Here is what I got for 12 point defects in crystals that contain titanium. The table lists their maximum atomic spin moment and gap between filled and empty levels, all calculated with PBE0 in the unnamed plane-wave code. The crystal structures come from a prior PBE relaxation.

```
crystal        crystal structure                                      defect  max. spin moment of an atom (μB)  gap between filled and empty levels (eV)
TiVP4O14                      P1            O interstitial, cell of 41 atoms                              0.81                                     3.659
Zr2HfTiSi4O16                 C2  Si vacancy (site 1 of 3), cell of 23 atoms                              0.75                                     3.167
La2Ti2O7                  Cmc2_1            F interstitial, cell of 45 atoms                              0.56                                     3.162
ZrHfTi2O8                   Pmm2                   N-doped, cell of 24 atoms                              0.64                                     2.878
Ti4Bi2O11                   C2/m                  Si-doped, cell of 34 atoms                              0.11                                     2.793
TiO2                      P3_121                   P-doped, cell of 27 atoms                              0.41                                     2.616
PbTiO3                      I4/m                  In-doped, cell of 40 atoms                              0.11                                     2.179
TiSe2O6                   P2_1/c                  Sb-doped, cell of 36 atoms                              0.16                                     1.723
BaTi2PbO6                   Imm2                                      25% Fe                              3.26                                     1.656
ZrTiPb2O6                   Pmm2         Zr-on-Pb antisite, cell of 30 atoms                              0.55                                     1.103
Ba2TiSnO6                  Fm-3m                  Fe-doped, cell of 40 atoms                              3.69                                     0.000
BaSrTi2O6                   P4mm                  Fe-doped, cell of 30 atoms                              3.46                                     0.000
```

The 3 crystals that contain barium have a mean gap between filled and empty levels of 0.552 eV, the others one of 2.587 eV. As far as I can tell, the maximum atomic spin moment doesn't follow the gap between filled and empty levels here, in either direction.